**A table of crystals of space group P-3m1 with their volume per atom and density**

We start from a table of 16 crystals of space group P-3m1. The columns give the volume per atom and density, which were obtained from PET-OMat-S calculations run in UPET. One column is different: the mean atomic mass is simply taken from the formula of each crystal.

```
crystal     mean atomic mass (u)  volume per atom (Å³)  density (g/cm³)
HgPb2Te3                  166.30                33.244            8.307
CuAu2Sn3                  135.60                22.378           10.062
FeHgSb2                   124.99                22.252            9.327
GeSn2Te3                  115.47                30.831            6.219
BaCaLi2Bi2                101.54                29.872            5.644
CeAg2As2                  101.14                22.264            7.543
TaWN2                      98.20                10.554           15.451
Zr2InS3                    65.57                22.263            4.891
Rb2PdC2                    60.28                27.353            3.659
In2O3                      55.53                13.033            7.074
EuAl2Si2                   52.42                21.487            4.051
SrTi2Si2                   47.90                24.025            3.311
Al2FeCo3                   47.77                11.572            6.855
WMo2O9                     43.31                14.040            5.122
NaInB2C2                   30.58                11.146            4.555
NbCrSi4N6                  28.44                 9.182            5.143
```

In most rows, the volume per atom is larger when the mean atomic mass is higher. This is a tendency rather than a strict rule. Compare FeHgSb2 and Rb2PdC2. FeHgSb2 has the higher mean atomic mass, 124.99 u against 60.28 u. But its volume per atom, 22.252 Å³, is smaller than the 27.353 Å³ of Rb2PdC2. TaWN2 and SrTi2Si2 also go against the tendency. The mean atomic mass of TaWN2 is higher (98.20 u versus 47.90 u), and still the volume per atom of TaWN2, at 10.554 Å³, is smaller than that of SrTi2Si2, at 24.025 Å³.